**The elastic constant C11, Young's modulus and effective hole mass of crystals that contain tungsten**

The table below lists the elastic constant C11, Young's modulus and effective hole mass of 9 crystals that contain tungsten, all calculated with rVV10 in the unnamed code.

| crystal | structure | C11 (GPa) | Young's modulus (GPa) | hole mass (mₑ) |
|---|---|---|---|---|
| WMo3S8 | P-6m2 | 211.35 | 90.60 | 0.789 |
| WS2 | P6_3/mmc | 226.62 | 96.26 | 0.677 |
| WSe2 | P6_3/mmc | 176.11 | 83.28 | 0.888 |
| WO2 | P6_3/mmc | 503.39 | 154.82 | 0.444 |
| Ag2WSe4 | I-42m | 63.24 | 33.89 | 0.745 |
| W3MoS8 | P-6m2 | 221.50 | 94.38 | 0.726 |
| W3MoSe8 | P-6m2 | 172.41 | 81.74 | 0.961 |
| WMo3Se8 | P-6m2 | 164.85 | 78.31 | 1.037 |
| WMoSe2S2 | P-6m2 | 192.71 | 86.43 | 0.800 |

A higher Young's modulus usually goes together with a smaller effective hole mass in this table. A case that does not fit is that of WSe2 and Ag2WSe4. The Young's modulus is 83.28 GPa for WSe2 and 33.89 GPa for Ag2WSe4, and the effective hole mass is 0.888 mₑ and 0.745 mₑ, so the crystal with the higher Young's modulus here has the larger effective hole mass. Grouping the table shows a difference in effective hole mass: a mean of 0.886 mₑ for the 5 crystals that contain selenium, and 0.659 mₑ for the rest. The effective hole mass increases steadily along the series WO2 0.444 mₑ, WS2 0.677 mₑ, WSe2 0.888 mₑ, in which one element is replaced by the next one down its group.